I computed the longitudinal speed of sound and maximum zone-centre phonon frequency without LO shift for 12 crystals that contain iron with SevenNet-l3i5, using SevenNet, and collect the results in the following table.

\begin{tabular}{lrrr}
\hline
crystal & structure & longitudinal speed of sound (km/s) & max. phonon at Γ, no LO shift (cm⁻¹) \\
\hline
FeNiMo4B4 & C2/m & 7.31 & 585 \\
FeCoNiSi6 & Imm2 & 6.71 & 401 \\
V2MnFe & P4/mmm & 6.36 & 283 \\
Fe2CoNi & P2/m & 6.18 & 326 \\
Fe2CoNi & Pmma & 6.11 & 272 \\
FeCoNi6 & P4/mmm & 5.96 & 289 \\
Mn3Fe9Co4 & Pmmm & 5.58 & 309 \\
Fe2CoPt & Pmmm & 5.47 & 302 \\
TaFeSb & half-Heusler & 4.78 & 207 \\
Fe7Pd6Pt & P4/mmm & 4.65 & 326 \\
Fe9CoPt2 & C2/m & 4.63 & 271 \\
FeCo & CsCl type & 3.73 & 175 \\
\hline
\end{tabular}

The longitudinal speed of sound is highest for FeNiMo4B4, with 7.31 km/s, and lowest for FeCo, with 3.73 km/s. In most cases, the crystal with the higher maximum zone-centre phonon frequency without LO shift also has the higher longitudinal speed of sound. The tendency does not hold for Fe7Pd6Pt and Fe2CoNi (Pmma): although the maximum zone-centre phonon frequency without LO shift of Fe7Pd6Pt (326 cm⁻¹) is higher than that of Fe2CoNi (Pmma) (272 cm⁻¹), the longitudinal speed of sound of Fe7Pd6Pt (4.65 km/s) is lower than that of Fe2CoNi (Pmma) (6.11 km/s). The same happens for Mn3Fe9Co4 and V2MnFe. Of the two, Mn3Fe9Co4 has the higher maximum zone-centre phonon frequency without LO shift (309 cm⁻¹, compared with 283 cm⁻¹ for V2MnFe), and still its longitudinal speed of sound, 5.58 km/s, is lower than the 6.36 km/s I get for V2MnFe. The 5 crystals that contain nickel have a mean longitudinal speed of sound of 6.45 km/s. For the others the mean is 5.03 km/s.